This entry covers 14 crystals of three elements. Their minimum direct gap and formation energy were calculated with vdW-DF-cx, using VASP 6.6.1.

```
crystal    structure  minimum direct gap (eV)  formation energy (eV/atom)
Mo2SeS3         P3m1                     1.34                       −0.96
NbAg3Se4       P-43m                     1.74                       −0.31
HgPbS2         P-4m2                     0.97                       −0.23
Si5Ge6Sn          Cm                     0.23                        0.06
NbAu3Se4       P-43m                     0.83                       −0.23
GeSb2Se4         R3m                     0.29                       −0.26
Si3Ge5Sn2       Imm2                     0.21                        0.06
InAlN2          R-3m                     2.28                       −0.54
Hf5SiN8         R-3m                     1.24                       −1.56
YGaN2           P3m1                     1.08                       −0.97
ScAuSe2         R-3m                     1.04                       −0.96
ScAuO2          R-3m                     1.89                       −2.34
GaInN2          P3m1                     0.28                       −0.26
SiGe5N8         R-3m                     2.08                       −0.28
```

The formation energy tends to fall as the minimum direct gap rises. Some crystals do not follow this. SiGe5N8 and YGaN2 do not fit the tendency. The minimum direct gap is 2.08 eV for SiGe5N8 and 1.08 eV for YGaN2. The formation energy is −0.28 eV/atom for SiGe5N8 and −0.97 eV/atom for YGaN2, so the formation energy of SiGe5N8 is higher.